### Elastic constant C33, mean nearest-neighbour distance, elastic constant C13 and formation energy of crystals that contain copper

Using UPET with PET-OMAD-S, we computed the elastic constant C33, mean nearest-neighbour distance, elastic constant C13 and formation energy of 10 crystals that contain copper. The table gives the values.

| crystal | structure | C33 (GPa) | mean nearest-neighbour distance (Å) | C13 (GPa) | formation energy (eV/atom) |
|---|---|---|---|---|---|
| Li2CuPS4 | I-4 | 59.16 | 2.1812 | 42 | -0.75 |
| Na2CuPS4 | I-4 | 27.14 | 2.3008 | 32 | -0.70 |
| BaGaCuP2 | I-4m2 | 91.74 | 2.5996 | 37 | -0.62 |
| CuAg2PS4 | I-4 | 80.99 | 2.2109 | 63 | -0.24 |
| KGaCuAs2 | P-4m2 | 72.42 | 2.6369 | 19 | -0.21 |
| YCu5 | P6/mmm | 194.14 | 2.5343 | 81 | -0.18 |
| Ta2CuRu | P4mm | 308.02 | 2.6349 | 173 | -0.11 |
| Ti2CuAg | P4/mmm | 171.85 | 2.6784 | 106 | -0.02 |
| Nb2CuRu | P4/mmm | 189.13 | 2.7126 | 170 | 0.00 |
| Al6CuAg | P4/mmm | 140.90 | 2.7482 | 67 | 0.00 |

There was a general trend in the table for the formation energy to be higher when the mean nearest-neighbour distance was larger. Na2CuPS4 and CuAg2PS4 went against the tendency. The mean nearest-neighbour distance was larger for Na2CuPS4 (2.3008 Å) than for CuAg2PS4 (2.2109 Å), while the formation energy of Na2CuPS4 (-0.70 eV/atom) was lower than that of CuAg2PS4 (-0.24 eV/atom). For the 4 crystals that contain phosphorus, the mean formation energy came to -0.58 eV/atom, compared with -0.09 eV/atom for the others.